Table of minimum direct gap, electron affinity, surface energy and mean nearest-neighbour distance for films that contain iodine

This table contains 14 films that contain iodine. Their minimum direct gap, electron affinity, surface energy and mean nearest-neighbour distance were not taken from experiment but calculated with PBE in VASP.

| crystal | crystal structure | film | minimum direct gap (eV) | electron affinity (eV) | surface energy (J/m²) | mean nearest-neighbour distance (Å) |
|---|---|---|---|---|---|---|
| LiI(110) | rock salt | 17.0 Å | 3.8 | 2.1 | 0.16 | 2.847 |
| CsRbICl(11-20) | R3m | 5.1 Å | 3.7 | 1.6 | 0.12 | 3.288 |
| CsI(110) | rock salt | 8.3 Å | 3.2 | 1.8 | 0.14 | 3.859 |
| NaCaLaI6(11-20) | P312 | 11.9 Å | 2.5 | 3.9 | 0.15 | 3.098 |
| BiSI(010) | Pnma | 4.2 Å | 1.9 | 4.4 | 0.13 | 2.766 |
| Cu3I2Br(100) | Imm2 | 4.2 Å | 1.8 | 2.9 | 0.05 | 2.451 |
| Li4IN(11-20) | R-3m | 7.7 Å | 1.7 | 2.2 | 0.16 | 2.097 |
| Mg2AsI(11-20) | R3m | 8.9 Å | 1.4 | 3.8 | 0.25 | 2.609 |
| CdHgAsI(11-20) | R3m | 9.2 Å | 1.2 | 4.1 | 0.11 | 2.620 |
| Cu2HgI4(101) | I-42m | 11.1 Å | 1.0 | 4.3 | 0.06 | 2.599 |
| Cs2SnI4Br2(101) | I4/mmm | 6.8 Å | 0.8 | 4.9 | 0.04 | 3.014 |
| Cs2PdI2F4(100) | C2/m | 13.3 Å | 0.8 | 5.4 | 0.12 | 2.395 |
| NaAlAsI(110) | Fmmm | 8.8 Å | 0.7 | 3.7 | 0.23 | 2.665 |
| Cs2SnI6(111) | Fm-3m | 20.9 Å | 0.4 | 5.3 | 0.04 | 3.190 |

The electron affinity ranges from 1.6 eV for CsRbICl(11-20) to 5.4 eV for Cs2PdI2F4(100). For most crystals in the table, a larger electron affinity is accompanied by a smaller minimum direct gap. Against this tendency, the minimum direct gap of BiSI(010) (1.9 eV) is larger than that of NaAlAsI(110) (0.7 eV), even though the electron affinity of BiSI(010) (4.4 eV) is larger than that of NaAlAsI(110) (3.7 eV).